The table lists the elastic constant C44, basal-plane thermal expansion coefficient at 300 K and mean nearest-neighbour distance of 7 crystals of three elements, calculated with PET-OMAD-S in UPET. Unlike the other columns, the mean atomic mass was derived from the chemical formula rather than from the calculations.

```
crystal,structure,C44 (GPa),basal-plane thermal expansion coefficient at 300 K (×10⁻⁶/K),mean atomic mass (u),mean nearest-neighbour distance (Å)
GeSiC2,P-4m2,201.09,2.6,31.18,1.916
ZrHf3N4,P4/mmm,112.09,5.8,85.34,2.234
BaAgAs,P-6m2,20.07,11.2,106.71,2.902
LiAlO2,R-3m,50.53,12.6,16.48,1.961
Sc2InN3,I4/mmm,121.89,9.4,41.13,2.207
KLiTe,P4/nmm,11.13,21.6,57.88,3.056
AlB2As3,I-4m2,75.72,-1.7,45.56,2.161
```

The elastic constant C44 was highest for GeSiC2 (201.09 GPa) and lowest for KLiTe (11.13 GPa). In most cases, a larger basal-plane thermal expansion coefficient at 300 K was accompanied by a lower elastic constant C44. An exception was Sc2InN3, whose basal-plane thermal expansion coefficient at 300 K of 9.4 ×10⁻⁶/K exceeded the -1.7 ×10⁻⁶/K of AlB2As3, while its elastic constant C44 of 121.89 GPa was higher than the 75.72 GPa of AlB2As3.